The table lists the effective hole mass, maximum atomic spin moment, formation energy and density of 7 crystals that contain oxygen. All values were calculated with PBEsol in VASP 6.6.1.

```
crystal    structure  hole mass (mₑ)  max. spin moment of an atom (μB)  formation energy (eV/atom)  density (g/cm³)
GdGaO3           R3c             2.0                              6.79                       -2.76            8.117
AlFe3O6           R3             1.0                              3.67                       -1.74            5.132
Ca3VO4         Pm-3m             3.3                              2.44                       -2.64            3.917
LaGa2FeO6      I-42m             1.0                              3.90                       -2.00            6.636
InNi2PO6          R3             2.9                              1.39                       -1.38            6.200
MgCr2O4     I4_1/amd             2.2                              2.70                       -2.28            4.483
GdScO3          P3m1             1.0                              6.77                       -3.52            6.679
```

A larger maximum atomic spin moment usually goes with a smaller effective hole mass in this table. GdGaO3 goes against this. Its maximum atomic spin moment is larger than that of AlFe3O6 (6.79 μB against 3.67 μB). Yet its effective hole mass is larger (2.0 mₑ against 1.0 mₑ). The maximum atomic spin moment hardly separates GdGaO3 (6.79 μB) from GdScO3 (6.77 μB). The effective hole mass does, at 2.0 mₑ and 1.0 mₑ.